The table below lists the calculated volume per atom and density of 15 crystals of space group Pm-3m, obtained with r2SCAN in the unnamed plane-wave code.

```
crystal  volume per atom (Å³)  density (g/cm³)
K3OF                     25.9              2.0
Lu                       32.0              9.1
Na3TeH                   21.0              3.1
Ru                       15.4             10.9
W                        18.1             16.9
Bi                       34.4             10.1
Br                       29.2              4.5
Os                       16.4             19.3
Na                       39.8              1.0
As                       19.8              6.3
Si                       16.1              2.9
Y                        34.5              4.3
Cu                       13.3              7.9
V                        14.3              5.9
C                         5.6              3.6
```

At the top of the range stands Na, with a volume per atom of 39.8 Å³. At the bottom stands C, with 5.6 Å³. Within this table, volume per atom and density show no clear relation. Here density follows from two quantities, the mean atomic mass and the volume per atom. Dividing the first (in u) by the second (in Å³) and multiplying by 1.6605 yields g/cm³. For Os the volume per atom is 16.4 Å³, for Si it is 16.1 Å³, nearly equal. Their density, however, is 19.3 g/cm³ and 2.9 g/cm³ respectively.